For 17 crystals that contain sodium, the table gives the Poisson's ratio and effective electron mass as calculated with PBEsol in the unnamed code.

| crystal | structure | Poisson's ratio | electron mass (mₑ) |
|---|---|---|---|
| NaAgCl2 | P4/mmm | 0.355 | 0.3 |
| NaLi3PbO4 | P-1 | 0.276 | 0.4 |
| NaAgCl2 | Pmmm | 0.363 | 0.3 |
| Na3ClF2 | C2/c | 0.235 | 0.5 |
| Cs2NaCuO2 | C2/m | 0.312 | 0.8 |
| Ba2Na3SrP3 | Amm2 | 0.221 | 0.3 |
| NaBiO3 | R-3c | 0.308 | 0.7 |
| NaAgCl2 | Pmmn | 0.360 | 0.3 |
| Na6CdI8 | Fm-3m | 0.264 | 0.4 |
| Na3LiAgBr2Cl3 | Imm2 | 0.300 | 0.4 |
| NaSb | P2_1/c | 0.331 | 0.2 |
| KNaGa2Te4 | I422 | 0.263 | 0.2 |
| Na2GeO2 | P2_12_12_1 | 0.223 | 1.4 |
| Na3P | ReO3 type | 0.297 | 0.2 |
| KNaAlGaTe4 | I222 | 0.259 | 0.3 |
| NaBiO3 | C2/m | 0.308 | 0.4 |
| Na5LiC6 | Imm2 | 0.332 | 0.8 |

The Poisson's ratio ranges from 0.221 for Ba2Na3SrP3 to 0.363 for NaAgCl2 (Pmmm). Across the table, Poisson's ratio and effective electron mass vary without a clear pattern between them. Averaging the Poisson's ratio gives 0.344 over the 4 crystals that contain silver and 0.279 over the others. A nearly equal Poisson's ratio (0.331 for NaSb, 0.332 for Na5LiC6) does not bring a similar effective electron mass here, since the values are 0.2 mₑ and 0.8 mₑ.